Below are 7 crystals of space group Pmn2_1 with their formation energy and minimum direct gap. Each value was computed in Quantum ESPRESSO 7.5 at the LDA level.

| crystal | formation energy (eV/atom) | minimum direct gap (eV) |
|---|---|---|
| SiGeO4 | -2.5721 | 3.23 |
| IrAsS | -0.6789 | 1.42 |
| TaNbO5 | -3.1007 | 2.64 |
| InHO2 | -1.7451 | 2.18 |
| IrPS | -0.8778 | 1.55 |
| HfWO5 | -2.9475 | 0.75 |
| WSnO5 | -2.0835 | 1.03 |

The minimum direct gap is largest for SiGeO4 and smallest for HfWO5. The two values are 3.23 eV and 0.75 eV. The formation energy and the minimum direct gap show no clear relation in this table.